Calculations with rVV10 in the unnamed plane-wave code provided the formation energy, volume per atom and band gap of 7 crystals of 5 elements, which are summarized in the table below. The mean atomic mass requires no calculation of the crystal. It is obtained from the formula alone.

| crystal | formation energy (eV/atom) | volume per atom (Å³) | mean atomic mass (u) | band gap (eV) |
|---|---|---|---|---|
| H5C4SNO4 (P-1) | -0.530 | 9.9 | 11 | 3.46 |
| PH5C4SO4 (P-1) | -0.452 | 11.8 | 12 | 2.57 |
| AsH5C4SO4 (P-1) | -0.430 | 11.9 | 15 | 2.58 |
| H3C4S2NO (P-1) | -0.223 | 12.2 | 13 | 1.03 |
| H3Se2C4NO (P-1) | -0.099 | 13.0 | 22 | 0.51 |
| Te2H3C4NO (P-1) | -0.010 | 14.6 | 31 | 0.00 |
| TiMoTeSeS2 (P3m1) | -0.830 | 21.6 | 69 | 0.00 |

The volume per atom and the band gap tend to move in opposite directions: a larger volume per atom usually comes with a smaller band gap. Not every pair follows the rule. For AsH5C4SO4 the volume per atom is 11.9 Å³ and for PH5C4SO4 it is 11.8 Å³, yet the band gap of AsH5C4SO4 (2.58 eV) is larger than that of PH5C4SO4 (2.57 eV).